# Table of mean nearest-neighbour distance and surface energy for films with (100) faces

For 7 films with (100) faces, the table gives the mean nearest-neighbour distance and surface energy as calculated with PET-OMat-S using UPET.

| crystal | crystal structure | film | mean nearest-neighbour distance (Å) | surface energy (J/m²) |
|---|---|---|---|---|
| MgAlB4(100) | Immm | 9.1 Å | 1.93 | 2.393 |
| CoAgIr(100) | Imm2 | 5.4 Å | 2.41 | 1.794 |
| NiSi(100) | Pmmn | 8.8 Å | 2.32 | 1.611 |
| ThNi(100) | Pnma | 13.9 Å | 2.75 | 1.386 |
| Sr2ZrSnO6(100) | P4/mbm | 11.6 Å | 2.14 | 0.988 |
| SrBrF(100) | P4/nmm | 8.3 Å | 2.67 | 0.377 |
| SnPb2Te2Se(100) | Imm2 | 4.4 Å | 2.91 | 0.153 |

Crystals with a higher surface energy tend to have a smaller mean nearest-neighbour distance, though not in every case. CoAgIr(100) runs against this: its surface energy is higher than that of Sr2ZrSnO6(100) (1.794 J/m² against 0.988 J/m²), yet its mean nearest-neighbour distance is larger (2.41 Å against 2.14 Å). The highest surface energy is found for MgAlB4(100) and the lowest for SnPb2Te2Se(100), with 2.393 J/m² and 0.153 J/m².